Computed band gap and electronic permittivity for crystals that contain aluminium

The table below lists the band gap and electronic permittivity of 11 crystals that contain aluminium, as calculated with r2SCAN in the unnamed code.

| crystal | band gap (eV) | electronic relative permittivity |
|---|---|---|
| Al3CuAs2Se2 (P-4m2) | 1.4 | 7.585 |
| AlTlF4 (P4/mmm) | 4.7 | 2.698 |
| Al2AsP (Ima2) | 1.6 | 7.758 |
| YAl3O6 (R3) | 5.9 | 3.481 |
| Y2Sc3AlIn2N8 (Pmm2) | 1.3 | 8.234 |
| InAlN2 (C2/m) | 2.0 | 6.591 |
| Al4GaAsP4 (R3m) | 1.7 | 7.899 |
| La2AlInO6 (R-3) | 4.9 | 4.422 |
| Al2Ga4PN5 (C2) | 1.4 | 6.003 |
| ScAlIn2N4 (P-42m) | 1.8 | 6.051 |
| AlCuS2 (I-42d) | 2.3 | 5.999 |

Of the crystals in the table, Y2Sc3AlIn2N8 has the highest electronic permittivity, at 8.234, and AlTlF4 the lowest, at 2.698. A larger band gap is, for the most part, accompanied by a lower electronic permittivity. Al4GaAsP4 and Al2Ga4PN5 form an exception: the larger band gap belongs to Al4GaAsP4 (1.7 eV, compared with 1.4 eV), whereas its electronic permittivity (7.899) is higher than that of Al2Ga4PN5 (6.003).